# Computed volume per atom, bulk modulus, electronic permittivity and static permittivity for crystals of space group Pm-3m

The table lists volume per atom, bulk modulus, electronic permittivity and static permittivity for 10 crystals of space group Pm-3m. We compute all values with PBEsol in VASP.

\begin{tabular}{lrrrr}
\hline
crystal & volume per atom (Å³) & bulk modulus (GPa) & electronic relative permittivity & static relative permittivity \\
\hline
CsRb3H4 & 27.43 & 11.87 & 3.0 & 9.76 \\
Rb4ICl3 & 39.21 & 14.24 & 2.5 & 7.29 \\
Rb4Br3Cl & 38.96 & 14.50 & 2.5 & 5.68 \\
Rb4BrCl3 & 36.41 & 15.82 & 2.4 & 5.60 \\
RbNa3Br4 & 30.67 & 18.82 & 2.8 & 12.67 \\
Ca3AsBr3 & 28.78 & 37.83 & 5.3 & 11.01 \\
Mg3PCl3 & 19.94 & 56.79 & 4.6 & 14.31 \\
Sr3PbF8 & 16.25 & 74.52 & 2.6 & 10.32 \\
CdPb3F8 & 15.95 & 84.19 & 3.3 & 18.95 \\
Mg3H3N & 10.50 & 85.57 & 4.7 & 12.23 \\
\hline
\end{tabular}

For the bulk modulus, Mg3H3N leads the table with 85.57 GPa, and CsRb3H4 comes last with 11.87 GPa. We see a general tendency for a larger volume per atom to go with a lower bulk modulus. Compare Rb4BrCl3 with CsRb3H4: the volume per atom of Rb4BrCl3 is larger (36.41 Å³ against 27.43 Å³), and still its bulk modulus is higher, at 15.82 GPa against 11.87 GPa.